Here are calculated density, volume per atom and formation energy for 16 crystals that contain bismuth. The calculations were done with PBE in SIESTA 5.4.2. The mean atomic mass column comes from the chemical formula alone.

```
crystal,structure,density (g/cm³),volume per atom (Å³),mean atomic mass (u),formation energy (eV/atom)
CsLaBi,I4/mmm,5.62,47.36,160,-0.64
Ba3Mg2Bi3,P-4m2,5.68,39.75,136,-0.55
Rb2Bi3,Fmmm,5.96,44.43,160,-0.36
In3Bi2P,P3m1,6.14,35.77,132,-0.01
GeBi2Te3Se,Imm2,6.53,34.60,136,-0.09
BaLaBi,I4/mmm,6.64,40.47,162,-0.83
Ba2NbBiO6,P4/mmm,6.86,16.28,67,-2.49
Mg2BiSbN4,I-4m2,6.88,13.13,54,-0.01
CsNaCd8Bi6,Pmmm,7.17,33.43,144,-0.05
SrCaCr2Bi4,P4mm,7.46,29.72,133,-0.23
NaCu4Bi2,R-3m,7.96,20.72,99,0.06
SrCaFe2Bi4,P4mm,8.01,27.88,134,-0.18
TiRuBi2O6,Pmm2,8.37,13.15,66,-1.49
PtBi4,P4/nbm,11.59,29.53,206,-0.07
PdPt3Bi7Sb,R3,11.90,26.46,190,-0.19
PdPt3Bi8,R-3,12.17,26.88,197,-0.16
```

Where the volume per atom is larger, the density is usually lower. One exception is PtBi4: its volume per atom is larger than that of Mg2BiSbN4 (29.53 Å³ against 13.13 Å³), yet its density is higher (11.59 g/cm³ against 6.88 g/cm³). PtBi4 has the larger volume per atom and still the higher density. Density is the mean atomic mass over the volume per atom, and the atoms of PtBi4 are heavier on average, 206 u compared with 54 u for Mg2BiSbN4. I would not tell SrCaCr2Bi4 and PtBi4 apart by volume per atom (29.72 Å³ and 29.53 Å³), but their density values, 7.46 g/cm³ and 11.59 g/cm³, differ clearly.